This table holds substitution energy, distance to the site's neighbours and change in volume per atom of 9 arsenic-doped crystals. Each value is a MACE-MPA-0 result from MACE.

| crystal | crystal structure | defect | substitution energy (eV) | mean distance to neighbours (Å) | change in volume (%) |
|---|---|---|---|---|---|
| LaAlO3 | R-3c | As-doped, cell of 40 atoms | 9.774 | 2.253 | 5.17 |
| Ta2O5 | Cmmm | As-doped, cell of 28 atoms | 6.879 | 2.430 | 4.92 |
| TaN | WC type | As-doped, cell of 36 atoms | 4.840 | 2.413 | 3.37 |
| Al4C3 | R-3m | As-doped, cell of 63 atoms | 1.767 | 2.336 | 2.81 |
| ZnCd6Se3S4 | R3m | As-doped, cell of 42 atoms | 1.384 | 2.601 | 0.90 |
| Co3RuSi4 | R3 | As-doped, cell of 32 atoms | 1.277 | 2.639 | 0.85 |
| VSi2 | P6_422 | As-doped, cell of 27 atoms | 0.834 | 2.612 | 0.68 |
| Nb4Co4Sn3Pb | P-43m | As-doped, cell of 24 atoms | -0.036 | 2.494 | -1.48 |
| Si4GeSn | P3m1 | As-doped, cell of 36 atoms | -0.474 | 2.469 | -1.45 |

Crystals with a larger distance to the site's neighbours mostly have a smaller change in volume per atom. Against the trend, As-doped Co3RuSi4 has a larger distance to the site's neighbours than As-doped Nb4Co4Sn3Pb, 2.639 Å against 2.494 Å, and a change in volume per atom that is larger, 0.85 % against -1.48 %. Likewise, As-doped Ta2O5 does not follow the rule when set against As-doped Al4C3. Its distance to the site's neighbours is larger (2.430 Å against 2.336 Å), but its change in volume per atom is larger (4.92 % against 2.81 %). Split the table into the 3 crystals that contain silicon and the rest. The mean distance to the site's neighbours is 2.573 Å in the first group and 2.421 Å in the second. Of all entries, As-doped Co3RuSi4 shows the largest distance to the site's neighbours (2.639 Å) and As-doped LaAlO3 the smallest (2.253 Å).